# Calculated Debye temperature, maximum zone-centre phonon frequency without LO shift, density and mean nearest-neighbour distance for crystals that contain yttrium

Using SevenNet with SevenNet-0, the Debye temperature, maximum zone-centre phonon frequency without LO shift, density and mean nearest-neighbour distance of 7 crystals that contain yttrium were calculated, and they are listed in the following table.

```
crystal   structure  elastic Debye temperature (K)  max. phonon at Γ, no LO shift (cm⁻¹)  density (g/cm³)  mean nearest-neighbour distance (Å)
LaYGa2O6      P-3m1                            421                                697.27             5.66                               2.0190
Ca2YRuO6       C2/m                            475                                696.60             4.55                               2.0840
YAlO3           R-3                            552                                655.19             4.69                               1.9885
LuYO3           R32                            407                                575.79             7.25                               2.2193
Y3In2N5        Immm                            473                                506.24             6.64                               2.4061
KYF4           R-3m                            362                                426.69             3.43                               2.3234
YZn       CsCl type                            225                                110.21             5.58                               3.1017
```

The mean nearest-neighbour distance and the Debye temperature tend to move in opposite directions: a larger mean nearest-neighbour distance usually goes with a lower Debye temperature. Y3In2N5 and LuYO3 break the pattern. The mean nearest-neighbour distance is 2.4061 Å for Y3In2N5 and 2.2193 Å for LuYO3, yet the Debye temperature of Y3In2N5, 473 K, is higher than the 407 K of LuYO3. Taking the 4 crystals that contain oxygen separately, their mean Debye temperature is 464 K, compared with 353 K for the remaining crystals. YAlO3 has the highest Debye temperature in the table, 552 K, and YZn has the lowest, 225 K.